### Data on Fermi velocity and density of states near the Fermi level for crystals that contain niobium

Listed below are 16 crystals that contain niobium with their Fermi velocity and density of states near the Fermi level, as obtained from PBE calculations in CP2K. All structures had been relaxed with PBEsol before these calculations.

| crystal | structure | mean Fermi velocity (×10⁵ m/s) | DOS within 0.2 eV of the Fermi level (states/eV per atom) |
|---|---|---|---|
| Y2ScNb | Pmm2 | 2.37 | 1.232 |
| NbW2Mo | Pmmm | 7.72 | 0.413 |
| ZrNbC2 | R-3m | 6.40 | 0.312 |
| NbPd3 | I4/mmm | 4.62 | 0.470 |
| NbVC2 | P4/mmm | 5.13 | 0.508 |
| Nb2SiC | R-3m | 4.99 | 0.661 |
| NbGe2B | R3m | 6.59 | 0.326 |
| TiNbN2 | R3m | 4.09 | 0.551 |
| NbMo | R-3m | 5.96 | 0.880 |
| TiNbCN | P3m1 | 2.49 | 0.716 |
| Ta2Nb | CdI2 type | 3.94 | 1.275 |
| NbSi2 | I4/mmm | 6.83 | 0.309 |
| TiNbGe2 | Cmmm | 4.09 | 0.573 |
| Y2ZrNb | Pmm2 | 2.55 | 1.181 |
| NbNiSi | half-Heusler | 3.16 | 0.920 |
| NbRu | P4/mmm | 4.73 | 1.156 |

The highest density of states near the Fermi level in the table belongs to Ta2Nb (1.275 states/eV per atom), the lowest density of states near the Fermi level to NbSi2 (0.309 states/eV per atom). The table shows a tendency for the Fermi velocity to be lower in crystals whose density of states near the Fermi level is higher. Against the trend, NbMo, although its density of states near the Fermi level (0.880 states/eV per atom) is higher than that of NbPd3 (0.470 states/eV per atom), has a Fermi velocity of 5.96 ×10⁵ m/s, which is higher than the 4.62 ×10⁵ m/s of NbPd3.